# Crystals of three elements: degree of spin polarisation near the Fermi level and net spin moment per atom

SIESTA was used with vdW-DF2 for all entries. The table holds degree of spin polarisation near the Fermi level and net spin moment per atom. It covers 12 crystals of three elements. The structures came from an earlier relaxation. That relaxation used PBE.

| crystal | degree of spin polarisation (%) | net moment per atom (μB) |
|---|---|---|
| TiAl4Mo (F222) | 0.34 | 0.04 |
| MnAlGe (P4/nmm) | 5.14 | 0.66 |
| CrCoGe2 (P2_1) | 10.82 | 0.24 |
| MnFe3Co2 (P-3m1) | 29.44 | 2.21 |
| CaMn2Ge2 (I4/mmm) | 32.45 | 0.89 |
| CoPtSi (P3m1) | 39.73 | 0.16 |
| YTiO3 (P6_3/mmc) | 51.06 | 0.04 |
| Fe3Co2Pt (P-3m1) | 75.68 | 2.09 |
| Fe3Co2Ni (P-3m1) | 77.27 | 2.08 |
| YTiO3 (R-3c) | 91.53 | 0.20 |
| VPtSi (half-Heusler) | 99.85 | 0.33 |
| TiVO4 (Cmmm) | 99.94 | 0.17 |

Sort the crystals by net spin moment per atom. The degree of spin polarisation near the Fermi level then shows no clear order. The mean net spin moment per atom is 2.13 μB for the 3 crystals that contain iron. It is 0.30 μB for the remaining ones.